# Computed band gaps across crystals that contain oxygen

Runs with WC in GPAW give the band gaps of 16 crystals that contain oxygen shown below. The crystal structures come from an earlier relaxation with PBEsol. The mean atomic mass is not a calculated result. It follows from the formula.

| crystal | band gap (eV) | mean atomic mass (u) |
|---|---|---|
| ScTiO3 (R3c) | 0.000 | 28 |
| Li8VO6 (R-3) | 0.000 | 13 |
| Cu4Hg2GeSnO8 (Amm2) | 0.000 | 61 |
| Fe2SiO4 (spinel) | 0.000 | 29 |
| Ba2HfPbO6 (P4/mmm) | 0.576 | 76 |
| GeSn3O8 (P2/m) | 0.878 | 46 |
| La2Pt2O7 (Fd-3m) | 0.887 | 71 |
| ZrTiSn2O6 (P4/mmm) | 1.139 | 47 |
| Ba2PbO4 (I4/mmm) | 1.418 | 78 |
| SnO2 (Fddd) | 2.041 | 50 |
| ZrSiGe2O8 (Cmmm) | 2.101 | 33 |
| GeO2 (I4_1/amd) | 2.131 | 35 |
| AgAsO2 (C2) | 2.276 | 54 |
| Ba2SrTeO6 (R-3) | 3.391 | 59 |
| YAlO3 (I4/mcm) | 3.629 | 33 |
| Si3GeO8 (C2) | 4.852 | 24 |

No clear trend links mean atomic mass to band gap in this table.